# Crystals that contain aluminium: longitudinal speed of sound, elastic constant C12 and maximum zone-centre phonon frequency without LO shift

The following table gives the calculated longitudinal speed of sound, elastic constant C12 and maximum zone-centre phonon frequency without LO shift for each of 9 crystals that contain aluminium. All values were obtained with r2SCAN in the unnamed plane-wave code.

```
crystal,longitudinal speed of sound (km/s),C12 (GPa),"max. phonon at Γ, no LO shift (cm⁻¹)"
Al5GaP3N3 (P3m1),8.2,71,769.0
Mo2AlC (P-6m2),7.3,192,645.7
LiAl2Co (Heusler),7.4,90,504.4
Al5InP6 (P31m),7.3,59,448.8
GaAlP2 (P3m1),7.0,58,440.5
AlCuPt2 (P3m1),4.6,149,371.2
TiAl2Pt (P3m1),5.2,103,348.6
Al2BiAs (P3m1),4.4,39,345.3
AlGaAu (half-Heusler),4.1,97,230.5
```

On the whole, crystals with a higher maximum zone-centre phonon frequency without LO shift also have a higher longitudinal speed of sound. Consider, as a counterexample, Mo2AlC and LiAl2Co. The maximum zone-centre phonon frequency without LO shift is 645.7 cm⁻¹ for Mo2AlC and 504.4 cm⁻¹ for LiAl2Co, whereas the longitudinal speed of sound is 7.3 km/s and 7.4 km/s, so the longitudinal speed of sound of Mo2AlC is lower despite its higher maximum zone-centre phonon frequency without LO shift.